Calculations with WC in GPAW 26.7.0 yield the densities of states near the Fermi level for 7 crystals of space group P2/m. These values make up the table. The crystal structures had been relaxed beforehand with a different method, r2SCAN. No calculation enters the mean atomic mass. It is derived from the formula of each crystal.

```json
[
  {"crystal": "TiAl", "mean atomic mass (u)": 37, "DOS within 0.2 eV of the Fermi level (states/eV per atom)": 0.71},
  {"crystal": "PdSnTe2S2", "mean atomic mass (u)": 91, "DOS within 0.2 eV of the Fermi level (states/eV per atom)": 0.23},
  {"crystal": "AlAg", "mean atomic mass (u)": 67, "DOS within 0.2 eV of the Fermi level (states/eV per atom)": 0.33},
  {"crystal": "AlCu", "mean atomic mass (u)": 45, "DOS within 0.2 eV of the Fermi level (states/eV per atom)": 0.33},
  {"crystal": "CoAsS", "mean atomic mass (u)": 55, "DOS within 0.2 eV of the Fermi level (states/eV per atom)": 0.49},
  {"crystal": "Ti2NbSi2Ge", "mean atomic mass (u)": 53, "DOS within 0.2 eV of the Fermi level (states/eV per atom)": 0.54},
  {"crystal": "Nb2NiPt", "mean atomic mass (u)": 110, "DOS within 0.2 eV of the Fermi level (states/eV per atom)": 0.98}
]
```

Sorting the crystals by mean atomic mass leaves their densities of states near the Fermi level without a recognizable pattern. The density of states near the Fermi level is highest for Nb2NiPt (0.98 states/eV per atom). It is lowest for PdSnTe2S2 (0.23 states/eV per atom).